The table below holds birefringence, refractive index and elastic constant C12 for 6 crystals of space group R-3c. All values were calculated with r2SCAN using the unnamed plane-wave code.

```
crystal,"birefringence, extraordinary less ordinary index",long-wavelength refractive index,C12 (GPa)
CdCO3,-0.2209,1.769,100.32
ScGaO3,-0.1345,2.127,158.55
AlBO3,-0.0728,1.743,149.86
Y2O3,-0.0516,1.965,135.00
Ga2O3,-0.0293,2.001,186.57
Al2O3,-0.0089,1.749,163.10
```

- Where the elastic constant C12 is higher, the birefringence is mostly higher too.
- Counterexample: elastic constant C12 of ScGaO3 is higher than that of Y2O3 (158.55 GPa, 135.00 GPa), yet the birefringence of ScGaO3 is lower (-0.1345, -0.0516).
- Range of elastic constant C12: from 100.32 GPa for CdCO3 to 186.57 GPa for Ga2O3.